Minimum direct gap and ionisation energy of films with (11-20) faces

Here we compare 14 films with (11-20) faces. For each one the table gives the minimum direct gap and ionisation energy. The values come from PBEsol calculations in SIESTA. The crystal structures come from an earlier relaxation with PBE.

```
crystal,crystal structure,film,minimum direct gap (eV),ionisation energy (eV)
Ga4As3P(11-20),R3m,6.0 Å,0.63,5.07
Ga2In3AsP4(11-20),R3m,6.2 Å,0.72,5.15
GaInAsP(11-20),R3m,6.2 Å,0.81,5.09
ZnSiN2(11-20),P3m1,7.7 Å,1.12,5.23
CdHgAsI(11-20),R3m,9.2 Å,1.29,5.29
Al3Ga2As5(11-20),R3m,8.1 Å,1.49,5.14
Ga5Sb3As2(11-20),R3m,4.3 Å,1.51,4.95
ScZnInO4(11-20),R3m,5.2 Å,1.67,5.31
Ge2Sn(11-20),P3m1,"4.3 Å, H-capped",1.90,4.91
AlGaO3(11-20),R-3,4.9 Å,1.91,6.79
Zn4CdSeS4(11-20),R3m,7.9 Å,2.20,5.99
Mg2SeS(11-20),P3m1,6.2 Å,2.93,5.84
BN(11-20),wurtzite,11.5 Å,4.21,6.77
CsMgCl3(11-20),P6_3/mmc,11.2 Å,4.87,6.50
```

As a rule, a larger minimum direct gap comes with a higher ionisation energy. The rule is a tendency, not a law. An exception is Ge2Sn(11-20) against Ga2In3AsP4(11-20): Ge2Sn(11-20) has the larger minimum direct gap of the two (1.90 eV against 0.72 eV), yet its ionisation energy of 4.91 eV is lower than that of Ga2In3AsP4(11-20) (5.15 eV). Ga5Sb3As2(11-20) and ZnSiN2(11-20) also break the trend. Ga5Sb3As2(11-20) has the larger minimum direct gap, 1.51 eV against 1.12 eV. Yet its ionisation energy is lower than that of ZnSiN2(11-20), 4.95 eV against 5.23 eV.